## Calculated volume per atom, density and formation energy for crystals of space group Cmmm that contain boron

Using VASP 6.6.1 with PBEsol, I calculated the volume per atom, density and formation energy of 11 crystals of space group Cmmm that contain boron, as listed below.

| crystal | volume per atom (Å³) | density (g/cm³) | formation energy (eV/atom) |
|---|---|---|---|
| Hf2AlB2 | 12.95 | 10.403 | -0.75 |
| ThMoB4 | 11.13 | 9.227 | -0.62 |
| Mn2InB2 | 10.19 | 8.030 | -0.24 |
| UReB4 | 10.03 | 12.895 | -0.55 |
| LuGaB4 | 9.97 | 7.994 | -0.31 |
| URuB4 | 9.83 | 10.767 | -0.55 |
| LuAlB4 | 9.65 | 7.034 | -0.52 |
| Mg2TiB6 | 9.02 | 3.302 | -0.42 |
| Mn2GaB2 | 8.94 | 7.473 | -0.38 |
| AlGaFe4B4 | 8.94 | 6.748 | -0.39 |
| Mn2AlB2 | 8.84 | 5.957 | -0.54 |

In terms of density, UReB4 was at the top with 12.895 g/cm³ and Mg2TiB6 at the bottom with 3.302 g/cm³. Crystals with a higher density mostly had a larger volume per atom as well. URuB4 and Mn2InB2 did not fit this. The density of URuB4 was higher (10.767 g/cm³ against 8.030 g/cm³), but its volume per atom was smaller, 9.83 Å³ against 10.19 Å³. For reference, density follows from the mean atomic mass and the volume per atom: mass in u divided by volume in Å³, then multiplied by 1.6605 for g/cm³. Down one group, the density increased at each step, as the series Mn2AlB2 5.957 g/cm³, Mn2GaB2 7.473 g/cm³, Mn2InB2 8.030 g/cm³ showed.